Outward shift of the neighbours, maximum shift of a host atom and defect formation energy for a set of molybdenum vacancies

For 16 molybdenum vacancies, we calculated outward shift of the neighbours, maximum shift of a host atom and defect formation energy with PET-OMAD-S, using UPET 0.3.1. The results are given in the following table.

```
crystal	crystal structure	defect	mean outward shift of neighbours (Å)	max. shift of a host atom (Å)	defect formation energy (eV)
ZrMo2	cubic Laves	Mo vacancy, cell of 23 atoms	-0.08	0.082	2.9
MoP	WC type	Mo vacancy, cell of 35 atoms	-0.06	0.063	2.0
ReMo3	P4/mmm	Mo vacancy (next to 8 Mo), cell of 31 atoms	-0.03	0.036	2.4
NbRu6Mo	P4/mmm	Mo vacancy, +2% biaxial strain in the (001) plane, cell of 31 atoms	-0.03	0.087	4.0
WMoSi4	Cmmm	Mo vacancy, cell of 35 atoms	-0.03	0.052	3.8
WMo3	R-3m	Mo vacancy, cell of 31 atoms	-0.03	0.028	3.2
Al3Ru4Mo	I4/mmm	Mo vacancy, cell of 31 atoms	-0.02	0.072	4.0
AlPtMo6	Pm-3	Mo vacancy, cell of 31 atoms	-0.02	0.143	3.1
CrMoCN	P-6m2	Mo vacancy, cell of 31 atoms	0.00	0.067	3.1
W4MoN5	P-6m2	Mo vacancy, cell of 39 atoms	0.01	0.137	-1.4
TiMo3CN3	P3m1	Mo vacancy (site 3 of 3), cell of 31 atoms	0.01	0.087	2.4
WMo3N4	P-3m1	Mo vacancy (site 1 of 2), cell of 31 atoms	0.03	0.180	0.3
TaMoCN	P3m1	Mo vacancy (site 2 of 2), cell of 31 atoms	0.05	0.095	3.5
TaMoN2	P3m1	Mo vacancy (site 1 of 2), cell of 31 atoms	0.06	0.166	1.4
MoSi3C4	P3m1	Mo vacancy, cell of 31 atoms	0.09	0.113	2.9
NbMoC2	Pmm2	Mo vacancy, cell of 31 atoms	0.14	0.161	6.0
```

The outward shift of the neighbours ranges from -0.08 Å for the Mo vacancy in ZrMo2 to 0.14 Å for the Mo vacancy in NbMoC2. The outward shift of the neighbours and the maximum shift of a host atom tend to rise together: a larger outward shift of the neighbours usually comes with a larger maximum shift of a host atom. Against this trend, the Mo vacancy in ReMo3 has a larger outward shift of the neighbours than the Mo vacancy in ZrMo2 (-0.03 Å versus -0.08 Å), and still the maximum shift of a host atom of the Mo vacancy in ReMo3 is smaller: 0.036 Å against 0.082 Å. Averaged over the 5 crystals that contain carbon, the outward shift of the neighbours is 0.06 Å. For the remaining crystals the average is -0.02 Å.

All defects considered are neutral. Their energies are given for atoms exchanged with the pure elements.